# The net spin moment per atom and density of states near the Fermi level of crystals that contain oxygen

What follows is a table of 8 crystals that contain oxygen. The net spin moment per atom and density of states near the Fermi level given for each were calculated in VASP with r2SCAN. The geometry of each crystal comes from an earlier relaxation with PBE, which is a different method from the one used here.

| crystal | net moment per atom (μB) | DOS within 0.2 eV of the Fermi level (states/eV per atom) |
|---|---|---|
| IrWO5 (Amm2) | 0.000 | 0.24 |
| TaNiO4 (Cmmm) | 0.185 | 0.27 |
| Ba2ZrRuO6 (Fm-3m) | 0.200 | 0.27 |
| SrRu2PbO6 (I-42m) | 0.406 | 0.29 |
| RbLaRu2O6 (P4/mmm) | 0.400 | 0.33 |
| MgOsO3 (R-3) | 0.198 | 0.40 |
| VO2 (rutile) | 0.333 | 0.46 |
| Ba2MnCoO6 (P4/mmm) | 0.697 | 0.49 |

The net spin moment per atom tends to follow the density of states near the Fermi level. Crystals whose density of states near the Fermi level is higher mostly show a larger net spin moment per atom, though not in every case. Compare MgOsO3 with SrRu2PbO6. The density of states near the Fermi level is 0.40 states/eV per atom for MgOsO3 and 0.29 states/eV per atom for SrRu2PbO6, so that of MgOsO3 is higher. Even so, the net spin moment per atom of MgOsO3, 0.198 μB, is smaller than that of SrRu2PbO6, 0.406 μB. The highest density of states near the Fermi level in the table belongs to Ba2MnCoO6 (0.49 states/eV per atom), the lowest to IrWO5 (0.24 states/eV per atom).